Table of density, shear modulus and elastic constant C11 for crystals of space group F-43m

Listed below are 7 crystals of space group F-43m. Their density, shear modulus and elastic constant C11 were calculated in UPET with PET-MAD-S 1.6+D3(BJ).

| crystal | density (g/cm³) | shear modulus (GPa) | C11 (GPa) |
|---|---|---|---|
| ZrSiO4 | 2.2 | 17.7 | 121.79 |
| SnSiO4 | 2.6 | 23.3 | 137.63 |
| LiZrAlPd | 6.1 | 61.6 | 169.38 |
| LiHfAlPd | 8.6 | 64.1 | 174.65 |
| LiTiAlPd | 5.5 | 65.2 | 166.71 |
| HfSi4GeN8 | 6.1 | 143.8 | 377.81 |
| SiGe5N8 | 6.3 | 189.4 | 430.78 |

Of all entries, LiHfAlPd has the highest density and ZrSiO4 the lowest density, with 8.6 g/cm³ and 2.2 g/cm³. Crystals with a higher elastic constant C11 mostly have a higher density. For HfSi4GeN8 the elastic constant C11 is higher than for LiHfAlPd (377.81 GPa, 174.65 GPa), but the density is lower (6.1 g/cm³, 8.6 g/cm³).